We start from 12 point defects in crystals that contain iron. For each of them the table gives the maximum atomic spin moment and density of states near the Fermi level, calculated at the PBEsol level with VASP. The crystal structures had been relaxed with PBE before these calculations.

```
crystal,crystal structure,defect,max. spin moment of an atom (μB),DOS within 0.4 eV of the Fermi level (states/eV per atom)
TiFe6Ge6,P6/mmm,16.7% Si,1.5,1.0
HfFe2,cubic Laves,"Fe vacancy, cell of 23 atoms",1.8,0.9
Zr2FeCo3,R-3m,25% Na,2.2,1.1
ScFeGe,P-62m,"Ge vacancy (next to 3 Fe and 6 Sc), cell of 26 atoms",2.3,1.0
FeSb3,Im-3,"Bi-doped, cell of 32 atoms",1.0,0.8
Li4Fe3MoP4,Amm2,"Li vacancy (next to 4 Fe and 5 P), cell of 23 atoms",1.4,0.6
FeMoAs2,Pmn2_1,25% W,1.9,0.7
Fe5Co2,Fmmm,12.5% Zn,2.6,1.0
FeNiB2,Pmn2_1,12.5% Mn,1.1,0.5
Fe2Ni3,R-3m,16.7% Mn,2.6,1.3
Fe3Co4Ni5,Pmmm,20% Ga,2.7,1.0
VFeCoSi,F-43m,"Co-on-V antisite, cell of 32 atoms",1.2,0.8
```

In most cases, the crystal with the larger maximum atomic spin moment also has the higher density of states near the Fermi level. A counterexample is found in the Li vacancy in Li4Fe3MoP4 and Bi-doped FeSb3: 1.4 μB against 1.0 μB in maximum atomic spin moment, so the Li vacancy in Li4Fe3MoP4 has the larger maximum atomic spin moment, but 0.6 states/eV per atom against 0.8 states/eV per atom in density of states near the Fermi level, so its density of states near the Fermi level is lower.